Crystals of three elements: volume per atom, minimum direct gap and formation energy

So what we're looking at is volume per atom, minimum direct gap and formation energy for 7 crystals of three elements, all calculated with LDA in GPAW 26.7.0.

| crystal | structure | volume per atom (Å³) | minimum direct gap (eV) | formation energy (eV/atom) |
|---|---|---|---|---|
| GaAlN2 | P-4m2 | 10.89 | 2.961 | −1.189 |
| TiPtSn | half-Heusler | 18.92 | 1.560 | −0.867 |
| Sn2Se3S | P3m1 | 23.73 | 0.854 | −0.376 |
| ScAgI4 | P2/m | 32.23 | 0.631 | −1.225 |
| AlBiO3 | R-3c | 10.48 | 2.661 | −2.417 |
| GaBAs2 | P-6m2 | 22.21 | 0.662 | 0.734 |
| Al3Ga4As7 | Cm | 22.35 | 1.059 | −0.378 |

A crystal with a larger minimum direct gap here usually has a smaller volume per atom, though it isn't a strict rule. Not every crystal fits, though. GaAlN2 has a minimum direct gap of 2.961 eV against 2.661 eV for AlBiO3, but its volume per atom, at 10.89 Å³, is larger than the 10.48 Å³ of AlBiO3. For volume per atom, the two ends are ScAgI4 at 32.23 Å³ and AlBiO3 at 10.48 Å³. Averaged over the 3 crystals that contain aluminium, the volume per atom is 14.57 Å³, while the others come to 24.27 Å³.